Results for point defects in crystals that contain silicon, maximum atomic spin moment and gap between filled and empty levels

This table covers 12 point defects in crystals that contain silicon. For each, the maximum atomic spin moment and gap between filled and empty levels were computed with revPBE. SIESTA was used. Before these calculations, the structures had been relaxed with PBEsol.

| crystal | crystal structure | defect | max. spin moment of an atom (μB) | gap between filled and empty levels (eV) |
|---|---|---|---|---|
| SiSn | P3m1 | Si vacancy (site 2 of 3), cell of 23 atoms | 0.00 | 0.00 |
| Mg2SiGeO6 | R3 | Mg-on-Ge antisite, cell of 40 atoms | 0.18 | 0.00 |
| SiGe2Sn3N8 | Pm | In-doped, cell of 28 atoms | 0.24 | 0.00 |
| SiO2 | P4_12_12 | Cu interstitial, cell of 25 atoms | 0.48 | 0.00 |
| ZrHfSiGeO8 | I-4 | Hf vacancy, cell of 47 atoms | 0.49 | 0.02 |
| Ca3SiO5 | R3m | Ca vacancy (site 1 of 3), cell of 26 atoms | 0.51 | 0.00 |
| Si5GeN8 | I-4 | C-doped, cell of 28 atoms | 0.52 | 0.97 |
| Si3N4 | P6_3/m | C-doped, cell of 28 atoms | 0.54 | 0.46 |
| Si2GeN4 | Pm | C-doped, cell of 28 atoms | 0.70 | 0.54 |
| Si2SnO6 | C2 | P-doped, cell of 36 atoms | 0.74 | 1.41 |
| Si2N2O | Cmc2_1 | P-doped, cell of 30 atoms | 0.78 | 1.18 |
| Hf2SiGeO8 | I-4 | Nb-doped, cell of 24 atoms | 0.80 | 0.82 |

A tendency is seen between maximum atomic spin moment and gap between filled and empty levels. Where the maximum atomic spin moment is larger, the gap between filled and empty levels is mostly larger too. C-doped Si2GeN4 is an exception. Its maximum atomic spin moment is larger than that of C-doped Si5GeN8 (0.70 μB against 0.52 μB). Yet its gap between filled and empty levels, 0.54 eV, is smaller than that of C-doped Si5GeN8, 0.97 eV. The Ca vacancy in Ca3SiO5 and C-doped Si5GeN8 have nearly the same maximum atomic spin moment: 0.51 μB and 0.52 μB. Their gap between filled and empty levels differs clearly, 0.00 eV against 0.97 eV.